This table gives computed ionisation energy, band gap and electron affinity for 12 films with (100) faces that contain oxygen. The calculations used HSE06@PBE as implemented in GPAW. All structures had been relaxed with PBE before these calculations.

```
crystal         crystal structure                     film  ionisation energy (eV)  band gap (eV)  electron affinity (eV)
Mg5CdO6(100)                 C2/m                   13.9 Å                     5.6           2.55                    3.06
Mg2ZnO3(100)                 C2/m                    6.4 Å                     6.6           3.99                    2.57
LaAl2BiO6(100)              I-42m                   10.7 Å                     7.0           3.83                    3.17
Sr2ZrSnO6(100)               I4/m                    8.7 Å                     7.3           4.24                    3.02
Ta2O5(100)                   Pmmn                    9.7 Å                     7.4           4.17                    3.19
YTaO4(100)                   P2_1                    5.2 Å                     7.9           4.68                    3.23
Al2O3(100)                      –  12 Å, Al at the surface                     8.3           6.05                    2.24
CdSO4(100)                 Pmn2_1                   16.4 Å                     9.0           4.63                    4.38
GeSnO4(100)                  Cmmm                    9.8 Å                     9.1           1.95                    7.17
MgTaNbO6(100)              P4_2nm                    9.5 Å                     9.2           4.83                    4.33
SnO2(100)                    Pbcn                    4.8 Å                     9.2           2.78                    6.42
SiGeO4(100)                  Cmmm                    6.1 Å                     9.6           4.91                    4.67
```

The electron affinity spans from 2.24 eV for Al2O3(100) to 7.17 eV for GeSnO4(100). A larger electron affinity usually goes with a higher ionisation energy in this set. LaAl2BiO6(100) and Al2O3(100) run against this trend. LaAl2BiO6(100) has the larger electron affinity (3.17 eV against 2.24 eV). Yet its ionisation energy is lower (7.0 eV against 8.3 eV). The trend likewise fails for GeSnO4(100) and SiGeO4(100). With 7.17 eV against 4.67 eV, GeSnO4(100) has the larger electron affinity. The ionisation energy of GeSnO4(100) (9.1 eV) is still lower than that of SiGeO4(100) (9.6 eV).